The table lists the Debye temperature, bulk modulus and shear modulus of 10 crystals that contain tungsten. All values were calculated with PET-MAD-S 1.6 in UPET 0.3.1. Not every crystal here is known to be makeable. Some exist only on paper. These calculations do not settle that question.

```
crystal	elastic Debye temperature (K)	bulk modulus (GPa)	shear modulus (GPa)
WMo2N3 (Cm)	589	311.90	170.0
HfW3N4 (C2/m)	529	308.39	191.1
Ru3WO8 (Pmmm)	522	243.89	94.7
TiAlWC (P-3m1)	510	156.23	113.1
Ta3WC4 (Pm-3m)	482	284.76	153.4
TiWO5 (Pmn2_1)	427	141.74	51.3
WMo (CsCl type)	340	218.56	96.4
Pt2WMo (Pm)	338	273.35	115.6
TiWMoSnS8 (P-1)	301	44.35	29.6
NaInW2O8 (I-4)	255	98.22	21.9
```

A higher bulk modulus usually goes with a higher shear modulus in this table. The trend fails for Ru3WO8 against TiAlWC. Bulk modulus: 243.89 GPa and 156.23 GPa. Shear modulus: 94.7 GPa and 113.1 GPa. The shear modulus of Ru3WO8 is lower despite the higher bulk modulus. Of all entries, HfW3N4 shows the highest shear modulus, 191.1 GPa. At the other end is NaInW2O8, with 21.9 GPa. Group 1: the 3 crystals that contain oxygen, mean shear modulus 56.0 GPa. Group 2: all others, mean shear modulus 124.2 GPa.